## Point defects in crystals that contain silicon: distance to the site's neighbours and change in volume per atom

This file covers 14 point defects in crystals that contain silicon. Their distance to the site's neighbours and change in volume per atom are results of calculations with MACE-MPA-0 in MACE, not measured values.

\begin{tabular}{lrrrr}
\hline
crystal & crystal structure & defect & mean distance to neighbours (Å) & change in volume (\%) \\
\hline
TaW2Si6 & C2/m & Hf-doped, cell of 27 atoms & 2.6942 & 1.6 \\
NiSi & P2\_13 & 12.5\% Sn & 2.5833 & 6.2 \\
MgSiN2 & Pna2\_1 & As-doped, cell of 32 atoms & 2.2102 & 5.4 \\
TiSi2O6 & C222 & Sb-doped, cell of 36 atoms & 1.9391 & 0.8 \\
CdSiP2 & I-42d & Te-doped, cell of 32 atoms & 2.7322 & 2.1 \\
CdCu2SiTe4 & I-42m & As-doped, cell of 32 atoms & 2.4652 & -1.5 \\
HfCo2Si2 & I4/mmm & 25\% Fe & 2.2325 & 0.3 \\
MoSiC & I4mm & Al-doped, cell of 27 atoms & 2.4892 & 2.5 \\
W3Si4Ge2 & C2/m & 25\% Ga & 2.6818 & 2.0 \\
CoSi & P2\_13 & As-doped, cell of 32 atoms & 2.5769 & 1.0 \\
Co3Ni2Si10 & C2/m & 3.33\% Al & 2.4076 & 0.4 \\
LaSi & Pnma & 12.5\% In & 2.7007 & 3.9 \\
TiSi & Pnma & 12.5\% Ta & 2.6397 & 0.6 \\
Si6SnC7 & R3m & 16.7\% Ga & 2.0194 & 2.7 \\
\hline
\end{tabular}

The change in volume per atom does not follow the distance to the site's neighbours in any evident way within this set.